Crystals of space group Pm that contain selenium: mean nearest-neighbour distance and band gap

Here are calculated mean nearest-neighbour distance and band gap for 9 crystals of space group Pm that contain selenium. The calculations were done with PBEsol in VASP 6.6.1. I took the mean atomic mass straight from the formula, not from the calculations.

<table>
<tr><th>crystal</th><th>mean nearest-neighbour distance (Å)</th><th>mean atomic mass (u)</th><th>band gap (eV)</th></tr>
<tr><td>Ba2TeSeO6</td><td>1.9871</td><td>57.7</td><td>3.08</td></tr>
<tr><td>Sr2TeSeO6</td><td>1.9632</td><td>47.8</td><td>2.61</td></tr>
<tr><td>Mg3ZnSe2S2</td><td>2.4130</td><td>45.0</td><td>2.20</td></tr>
<tr><td>Ca2TeSeO6</td><td>1.9431</td><td>38.3</td><td>1.86</td></tr>
<tr><td>Mg2Zn2Te3Se</td><td>2.6037</td><td>80.1</td><td>0.75</td></tr>
<tr><td>Ge4Te3Se</td><td>2.7395</td><td>94.0</td><td>0.26</td></tr>
<tr><td>Cd6HgPbSe8</td><td>2.6529</td><td>107.1</td><td>0.25</td></tr>
<tr><td>Ta2Te2Se</td><td>2.6768</td><td>139.2</td><td>0.00</td></tr>
<tr><td>PdPtTe2Se2</td><td>2.5883</td><td>119.1</td><td>0.00</td></tr>
</table>

As a rule, the larger the mean nearest-neighbour distance, the higher the mean atomic mass, although the trend is not strict. One exception is Ge4Te3Se: its mean nearest-neighbour distance is larger than that of PdPtTe2Se2 (2.7395 Å against 2.5883 Å), yet its mean atomic mass is lower (94.0 u against 119.1 u).

The largest mean nearest-neighbour distance in the table belongs to Ge4Te3Se (2.7395 Å), the smallest to Ca2TeSeO6 (1.9431 Å). In the series Ca2TeSeO6 1.9431 Å, Sr2TeSeO6 1.9632 Å, Ba2TeSeO6 1.9871 Å, only one element changes, moving down its group, and the mean nearest-neighbour distance goes up every time.